I ran r2SCAN calculations in VASP 6.6.1 for 6 crystals of four elements, and the table collects the resulting density, band gap and effective electron mass.

| crystal | density (g/cm³) | band gap (eV) | electron mass (mₑ) |
|---|---|---|---|
| MgZnCd3Te5 (R3m) | 5.266 | 1.35 | 0.1 |
| CsAgMoS4 (F-43m) | 2.518 | 2.07 | 1.4 |
| Ba2RuBiO6 (Fm-3m) | 7.381 | 0.65 | 1.7 |
| Zr3TiPd4Sn4 (P-43m) | 8.044 | 0.57 | 0.6 |
| Mg2AlGa3O8 (R-3m) | 4.821 | 4.30 | 0.3 |
| SrGe2PbO6 (R-3m) | 7.935 | 0.65 | 0.2 |

Comparing the effective electron mass with the band gap across the table, no obvious trend shows up. Ba2RuBiO6 has the largest effective electron mass, at 1.7 mₑ, while MgZnCd3Te5 has the smallest, at 0.1 mₑ.

These calculations do not show which of the crystals can be made in practice, and some are known only on paper.